Crystals that contain platinum: calculated density, Debye temperature and longitudinal speed of sound

For 20 crystals that contain platinum, the density, Debye temperature and longitudinal speed of sound were calculated with SevenNet-l3i5 using SevenNet, and the results are given below. It is not clear from calculations of this kind whether all of these crystals can be made. Some are known only on paper.

```
crystal         structure  density (g/cm³)  elastic Debye temperature (K)  longitudinal speed of sound (km/s)
CoNi6Pt            P4/mmm           10.944                            405                               5.588
Ni3PtSi3Ge             Pm            8.255                            341                               5.160
MnFe2Ni5Pt4          Pmmm           13.235                            331                               4.739
Sr2PtSO6             C2/m            5.715                            325                               4.511
FeNi2Pt              Pmmm           12.379                            323                               4.734
MnFeNi3Pt3           P4mm           13.705                            323                               5.137
PtRu5                 R32           13.619                            318                               5.300
NiPtRu2            P4/mmm           13.813                            313                               4.830
FeCoPt6              P4mm           18.306                            300                               4.445
Nb6InPt              Pm-3            9.889                            276                               4.868
Co2NiPt12            I4/m           18.740                            274                               4.373
BaPt4O8              R-3m            8.077                            262                               3.630
MnPt               P4/mmm           13.644                            260                               4.399
LaPt2Si2           I4/mmm           10.473                            235                               4.140
ZrPtGe       half-Heusler            9.953                            233                               4.409
Pd3PtGe4               Pm            9.953                            204                               3.837
AuPt              WC type           19.306                            198                               3.627
Hf4ZnPt              C2/m           13.595                            182                               3.549
MgHf4Pt              C2/m           12.551                            170                               3.371
LiPtSi       half-Heusler            8.130                            162                               3.911
```

Sorting by density gives no clear order in Debye temperature. Almost the same density (8.077 g/cm³ for BaPt4O8, 8.130 g/cm³ for LiPtSi) goes with a clearly different Debye temperature (262 K against 162 K). The mean density is 15.997 g/cm³ among the 3 crystals that contain cobalt and 11.547 g/cm³ among the others.